## Computed lattice parameter a, density of states near the Fermi level and Fermi velocity for crystals with the rock-salt structure

For 11 crystals with the rock-salt structure, the lattice parameter a, density of states near the Fermi level and Fermi velocity were computed with SCAN using GPAW, and the results are given in the table. No calculation is involved in the mean atomic mass, which is obtained from the formula of each crystal.

```
crystal  a (Å)  mean atomic mass (u)  DOS within 0.2 eV of the Fermi level (states/eV per atom)  mean Fermi velocity (×10⁵ m/s)
VH        3.93                  26.0                                                      0.763                             2.9
HfN       4.51                  96.2                                                      0.295                            11.2
ZrN       4.57                  52.6                                                      0.322                            10.4
AlAs      5.26                  51.0                                                      0.366                             7.7
GaAs      5.32                  72.3                                                      0.527                             9.8
ScSe      5.46                  62.0                                                      0.591                             6.8
YS        5.52                  60.5                                                      0.444                             8.9
SnP       5.55                  74.8                                                      0.317                            14.1
InAs      5.66                  94.9                                                      0.538                             8.5
MgSn      5.91                  71.5                                                      0.575                            10.3
InTe      6.19                 121.2                                                      0.448                            10.3
```

As a rule, though with some exceptions, the Fermi velocity is lower for crystals whose density of states near the Fermi level is higher. Compared with AlAs, MgSn has a higher density of states near the Fermi level (0.575 states/eV per atom versus 0.366 states/eV per atom) but a higher Fermi velocity (10.3 ×10⁵ m/s versus 7.7 ×10⁵ m/s), contrary to the general pattern. Of the crystals listed, VH has the highest density of states near the Fermi level, at 0.763 states/eV per atom, and HfN has the lowest, at 0.295 states/eV per atom.